**Screening results: electron affinity and mean nearest-neighbour distance for films with (010) faces**

Using VASP with PBEsol, we computed the electron affinity and mean nearest-neighbour distance for a set of 10 films with (010) faces, listed in the table that follows.

```
crystal           crystal structure    film  electron affinity (eV)  mean nearest-neighbour distance (Å)
HfSiO4(010)                    Cmmm  13.0 Å                    5.74                                1.846
Mg2SnO4(010)                   Pbam   9.8 Å                    3.67                                1.974
Sc3AlN4(010)                   C2/m   4.6 Å                    3.29                                2.014
ZrTiPb2O6(010)                 Amm2   8.0 Å                    2.76                                2.017
LaTaO4(010)                  Cmc2_1   7.3 Å                    3.25                                2.018
Si4GeC(010)                    Imm2   3.6 Å                    4.21                                2.066
In2O3(010)                     Pbcn   8.3 Å                    6.01                                2.108
La2FeS2O2(010)                 C2/m   3.9 Å                    2.84                                2.121
Al3Ga2As2P3(010)                 Cm   5.9 Å                    5.14                                2.362
Pb4Te2SeS(010)                 C2/m   4.4 Å                    3.43                                2.825
```

The largest electron affinity belongs to In2O3(010) and the smallest electron affinity to ZrTiPb2O6(010), with 6.01 eV and 2.76 eV respectively. There is no clear link between the mean nearest-neighbour distance and the electron affinity in these results. Close in mean nearest-neighbour distance (2.108 Å and 2.121 Å), In2O3(010) and La2FeS2O2(010) still end up well apart in electron affinity (6.01 eV and 2.84 eV).